We calculate the lattice parameter b, band gap and volume per atom of 10 crystals of space group Pm that contain fluorine with PBEsol, using the unnamed code, and collect the results in the table below.

```
crystal         b (Å)  band gap (eV)  volume per atom (Å³)
VSiN2F2          2.92           0.00                  13.1
Ba4Cl3F5         4.33           5.64                  23.0
VPbN2F2          3.16           0.00                  13.9
Ca4BrClF6        3.84           5.01                  17.1
HfVN2F2          3.18           0.00                  12.2
VGeN2F2          2.89           0.00                  11.6
BaSrIClF2        4.27           4.28                  24.4
Ba2SrPbI2Cl2F4   4.25           3.81                  24.4
VSnN2F2          3.17           0.00                  12.3
Ca4ClF7          3.70           5.88                  15.2
```

Crystals with a larger lattice parameter b tend to have a larger band gap as well, although the trend is not strict. BaSrIClF2 departs from this trend: its lattice parameter b is larger than that of Ca4ClF7 (4.27 Å against 3.70 Å), yet its band gap is smaller (4.28 eV against 5.88 eV). For the 5 crystals that contain vanadium, we find a mean band gap of 0.00 eV. The remaining crystals average 4.92 eV.